Effective electron mass, density and transverse speed of sound of crystals that contain beryllium

In the table, 12 crystals that contain beryllium are given with their effective electron mass, density and transverse speed of sound, which were obtained from PBEsol calculations in VASP.

```
crystal               electron mass (mₑ)  density (g/cm³)  transverse speed of sound (km/s)
BeHg3S4 (P-43m)                      0.1             6.95                             1.816
BeCd2Se3 (P3m1)                      0.1             5.36                             1.855
MgBeCd2Te4 (P3m1)                    0.1             5.16                             1.692
Be3Cd3Se5S (P3m1)                    0.2             5.04                             2.155
Be2HgS3 (P3m1)                       0.2             5.00                             2.766
Zn3Be3TeSe3S2 (P31m)                 0.4             4.65                             2.848
Be3Cd3SeS5 (P3m1)                    0.2             4.25                             2.533
BeGeAsP (I2_12_12_1)                 0.3             4.23                             3.733
Zn2BeSeS2 (P3m1)                     0.2             4.22                             2.963
MgBeCdS3 (P3m1)                      0.2             3.29                             2.438
BeAl2SiN4 (I-42m)                    0.4             3.24                             6.505
BeMoO4 (F-43m)                       4.0             2.37                             3.387
```

Crystals with a higher transverse speed of sound tend to have a larger effective electron mass as well. An exception is found for BeGeAsP and Zn3Be3TeSe3S2: the transverse speed of sound of BeGeAsP is higher (3.733 km/s against 2.848 km/s), yet its effective electron mass is smaller (0.3 mₑ against 0.4 mₑ). The 5 crystals that contain cadmium have a mean transverse speed of sound of 2.135 km/s, the others one of 3.431 km/s. The highest transverse speed of sound in the table is found for BeAl2SiN4 (6.505 km/s), the lowest for MgBeCd2Te4 (1.692 km/s).